Crystals of space group P1: band gap and volume per atom

For 13 crystals of space group P1, the band gap and volume per atom were calculated with PBEsol in VASP. The values are given below. The mean atomic mass requires no calculation beyond the formula.

```
crystal,band gap (eV),mean atomic mass (u),volume per atom (Å³)
Te5Se7,0.0,99,27.36
MgZnCd2Te3Se,1.0,97,30.66
Rb2Au2ICl5,0.4,87,30.30
Zn4Cd8Te4Se3S5,0.6,86,26.51
Al2Ga3InSb3As3,0.0,81,26.62
AlGa3In8P12,0.8,64,23.54
Si6PbC,0.0,48,18.60
Zr7HfO16,3.6,45,11.62
Al5InAs2P4,1.3,44,21.96
HfSiCO6,4.7,35,11.84
TiSiGeSnO8,3.2,33,18.70
Al5Ga3N8,3.3,29,10.80
ZrTi2Si3O12,4.1,26,16.37
```

A higher mean atomic mass tends to go with a smaller band gap, though not in every case. MgZnCd2Te3Se and Si6PbC run against this. MgZnCd2Te3Se has the higher mean atomic mass (97 u against 48 u), but its band gap, 1.0 eV, is larger than the 0.0 eV of Si6PbC.

It is not shown by these calculations that all of the crystals can be made. Some exist only on paper.